# Minimum direct gaps of crystals of space group F-43m that contain oxygen

The minimum direct gaps of 10 crystals of space group F-43m that contain oxygen were calculated with HSE03 in VASP and are tabulated below. Before these calculations, the structures were relaxed with PBEsol. Unlike the other quantities, the mean atomic mass is taken from the formula rather than calculated.

\begin{tabular}{lrr}
\hline
crystal & mean atomic mass (u) & minimum direct gap (eV) \\
\hline
TaPbSbO6 & 67.32 & 4.2 \\
TaCdSbO6 & 56.79 & 1.6 \\
NaHfTiBiO6 & 55.43 & 2.4 \\
SrTaSbO6 & 54.04 & 4.4 \\
LiHfTiBiO6 & 53.83 & 2.4 \\
TaZnSbO6 & 51.56 & 0.5 \\
CaTaSbO6 & 48.75 & 4.6 \\
HfSiO4 & 45.10 & 6.1 \\
ZrSiO4 & 30.55 & 6.1 \\
TiSiO4 & 23.32 & 5.8 \\
\hline
\end{tabular}

Minimum direct gap and mean atomic mass tend to move in opposite directions, a larger minimum direct gap mostly going with a lower mean atomic mass. Although the minimum direct gap of TaPbSbO6 is larger than that of TaZnSbO6 (4.2 eV against 0.5 eV), its mean atomic mass is higher (67.32 u against 51.56 u). The 3 crystals that contain silicon have a mean minimum direct gap of 6.0 eV, the others one of 2.9 eV.